Table of surface energy, mean nearest-neighbour distance and work function for films with (111) faces

We calculated the surface energy, mean nearest-neighbour distance and work function of 14 films with (111) faces with PBEsol, using GPAW. The results are listed below.

| crystal | crystal structure | film | surface energy (J/m²) | mean nearest-neighbour distance (Å) | work function (eV) |
|---|---|---|---|---|---|
| YIn3(111) | Cu3Au type | 5.3 Å | 0.894 | 3.0052 | 3.589 |
| YGa3(111) | Cu3Au type | 14.6 Å | 1.038 | 2.9064 | 4.072 |
| Al2Pt(111) | antifluorite | 13.6 Å | 1.310 | 2.5207 | 4.200 |
| Sn(111) | fcc | 10.9 Å | 0.393 | 3.2782 | 4.216 |
| CoCu2(111) | fluorite | 6.3 Å | 1.035 | 2.3154 | 4.448 |
| Ag(111) | fcc | 18.7 Å | 0.999 | 2.8519 | 4.545 |
| NiSi2(111) | fluorite | 12.4 Å | 1.197 | 2.3188 | 4.556 |
| Pd3Sn(111) | Cu3Au type | 11.5 Å | 1.409 | 2.7828 | 4.788 |
| Ag3Pt(111) | Cu3Au type | 6.9 Å | 1.204 | 2.8019 | 5.037 |
| Fe3Pt(111) | Cu3Au type | 6.4 Å | 2.243 | 2.5903 | 5.038 |
| Ru(111) | fcc | 4.3 Å | 2.630 | 2.5175 | 5.157 |
| Fe3W(111) | Cu3Au type | 6.2 Å | 3.125 | 2.4966 | 5.287 |
| NiAu3(111) | Cu3Au type | 6.9 Å | 1.143 | 2.7418 | 5.328 |
| Pt(111) | fcc | 18.1 Å | 1.814 | 2.7658 | 5.805 |

The surface energy ranges from 0.393 J/m² for Sn(111) to 3.125 J/m² for Fe3W(111). Compared pair by pair, the crystal whose work function is larger usually has the higher surface energy too. NiAu3(111) and Pd3Sn(111) go against this tendency. NiAu3(111) has the larger work function (5.328 eV against 4.788 eV), yet its surface energy is lower: 1.143 J/m² against 1.409 J/m². Similar work functions do not guarantee similar surface energies: Fe3W(111) has 5.287 eV and 3.125 J/m², NiAu3(111) has 5.328 eV and 1.143 J/m².